Sheets that contain tin: minimum direct gap and mean nearest-neighbour distance

This table contains 14 sheets that contain tin and their minimum direct gap and mean nearest-neighbour distance, each calculated with LDA in VASP 6.6.1.

| crystal | form | minimum direct gap (eV) | mean nearest-neighbour distance (Å) |
|---|---|---|---|
| SnBiSbTe4 | 2 layers | 0.348 | 3.0484 |
| Ba2GeSnTe4 | single layer | 0.470 | 3.0118 |
| Ba2GeSnSe4 | single layer | 0.474 | 2.8184 |
| SnTe | single layer | 0.486 | 2.8838 |
| ScSnSbTe4 | single layer | 0.532 | 2.9514 |
| SnBiSbS4 | single layer | 0.794 | 2.7420 |
| SnSe2 | 3 layers | 0.847 | 2.7017 |
| SnBi2Te4 | single layer | 0.864 | 3.0612 |
| ZrTiSn2S8 | single layer | 0.898 | 2.4502 |
| Hf2SnSe3S3 | single layer | 1.013 | 2.5372 |
| Sn2SeS3 | single layer | 1.058 | 2.5767 |
| CaSnI2F2 | single layer | 2.386 | 2.6469 |
| SrSnI2F2 | single layer | 2.406 | 2.7295 |
| SnO | single layer | 3.152 | 2.2064 |

The minimum direct gap is mostly smaller where the mean nearest-neighbour distance is larger, though not in every case. The tendency does not hold for SnBi2Te4 and Ba2GeSnSe4. The mean nearest-neighbour distance of SnBi2Te4 is larger, 3.0612 Å against 2.8184 Å, but its minimum direct gap, 0.864 eV, is larger than that of Ba2GeSnSe4, 0.474 eV. Of the crystals listed, SnO has the largest minimum direct gap (3.152 eV) and SnBiSbTe4 the smallest minimum direct gap (0.348 eV).